## Worked example: the volume per atom, density and density of states near the Fermi level of crystals of space group I4/mmm that contain carbon

The following table gives calculated values for the volume per atom, density and density of states near the Fermi level of 12 crystals of space group I4/mmm that contain carbon. The calculations were carried out in VASP 6.6.1 with PBE. Only the mean atomic mass is not a calculated quantity here, as it follows from the formula.

| crystal | volume per atom (Å³) | density (g/cm³) | mean atomic mass (u) | DOS within 0.2 eV of the Fermi level (states/eV per atom) |
|---|---|---|---|---|
| Ga2BC2 | 11.26 | 5.1 | 34.9 | 0.15 |
| Cu2BC2 | 9.88 | 5.4 | 32.4 | 0.32 |
| Ti4TaC5 | 10.43 | 6.9 | 43.2 | 0.23 |
| ScMn5Sn2C2 | 13.99 | 6.9 | 58.1 | 0.97 |
| LuNi2P2C | 13.26 | 7.6 | 61.1 | 0.51 |
| Au2BC2 | 14.56 | 9.8 | 85.8 | 0.20 |
| LaPt2B2C | 13.62 | 11.4 | 93.8 | 0.37 |
| Ta2VC3 | 10.65 | 11.7 | 74.8 | 0.41 |
| Hf3CN2 | 11.96 | 13.3 | 95.9 | 0.23 |
| Hf5CN4 | 11.84 | 13.5 | 96.0 | 0.29 |
| NbW4C5 | 10.66 | 13.8 | 88.8 | 0.47 |
| Ta3W2C5 | 10.94 | 14.7 | 97.1 | 0.35 |

The density of states near the Fermi level ranges from 0.15 states/eV per atom for Ga2BC2 to 0.97 states/eV per atom for ScMn5Sn2C2. If we compare density and density of states near the Fermi level, no consistent pattern emerges in this set.